The table lists elastic constant C11, Debye temperature, lattice parameter a and Young's modulus for 17 crystals with the fcc structure, all calculated at the PET-OMat-S level with UPET.

| crystal | C11 (GPa) | elastic Debye temperature (K) | a (Å) | Young's modulus (GPa) |
|---|---|---|---|---|
| Ir | 558 | 422 | 3.872 | 529.78 |
| Ru | 428 | 509 | 3.810 | 416.99 |
| Re | 489 | 374 | 3.924 | 411.15 |
| Rh | 389 | 468 | 3.830 | 356.07 |
| Tc | 360 | 456 | 3.869 | 323.79 |
| Co | 241 | 491 | 3.516 | 244.87 |
| Mn | 96 | 399 | 3.549 | 142.93 |
| Pt | 277 | 201 | 3.969 | 130.25 |
| Hf | 116 | 203 | 4.475 | 102.41 |
| Pd | 178 | 240 | 3.943 | 100.96 |
| Zr | 106 | 239 | 4.527 | 73.46 |
| Al | 105 | 413 | 4.035 | 72.19 |
| Ag | 102 | 190 | 4.149 | 60.52 |
| Sc | 63 | 298 | 4.620 | 53.91 |
| Mg | 35 | 307 | 4.505 | 31.65 |
| La | 30 | 132 | 5.273 | 28.25 |
| Ca | 22 | 220 | 5.520 | 21.62 |

At 5.520 Å, the lattice parameter a of Ca is the largest in the set, while Co sits at the bottom with 3.516 Å. In general, the lattice parameter a falls as the Young's modulus rises, with a few departures.

Ir and Co go against this: Ir has the higher Young's modulus (529.78 GPa against 244.87 GPa), yet its lattice parameter a is larger, 3.872 Å against 3.516 Å. Compare Re with Mn as well. The Young's modulus of Re is higher (411.15 GPa vs 142.93 GPa), while the lattice parameter a of Re is larger (3.924 Å vs 3.549 Å).